### Band gap and mean nearest-neighbour distance in crystals of space group Cmcm that contain zinc

For 12 crystals of space group Cmcm that contain zinc, the table gives the band gap and mean nearest-neighbour distance as calculated with PBEsol in VASP 6.6.1.

| crystal | band gap (eV) | mean nearest-neighbour distance (Å) |
|---|---|---|
| ZnTe | 0.0 | 2.84 |
| MgZn2 | 0.0 | 2.66 |
| Zn | 0.0 | 2.59 |
| BaZnSO | 2.2 | 2.27 |
| SrCaZnN2 | 0.8 | 2.07 |
| ZnSn2O5 | 0.9 | 2.02 |
| Hf2ZnO5 | 3.9 | 2.00 |
| ZnAl2O4 | 3.5 | 1.91 |
| ZnGe2O5 | 1.4 | 1.87 |
| MgZnHF3 | 4.8 | 1.85 |
| VZnO3 | 0.7 | 1.82 |
| ZnSi2O5 | 3.7 | 1.74 |

Where the band gap is larger, the mean nearest-neighbour distance tends to be smaller. BaZnSO and VZnO3 break the tendency. The band gap is larger for BaZnSO (2.2 eV, against 0.7 eV), while the mean nearest-neighbour distance is larger for BaZnSO (2.27 Å, against 1.82 Å). Going down the group in ZnSi2O5 1.74 Å, ZnGe2O5 1.87 Å, ZnSn2O5 2.02 Å, the mean nearest-neighbour distance increases every time. Of all entries, ZnTe shows the largest mean nearest-neighbour distance (2.84 Å), while ZnSi2O5 shows the smallest mean nearest-neighbour distance (1.74 Å). Measured band gaps are usually larger than those that PBEsol gives. Calculations of this kind do not tell us whether all of these crystals can be made. Some of them exist only on paper.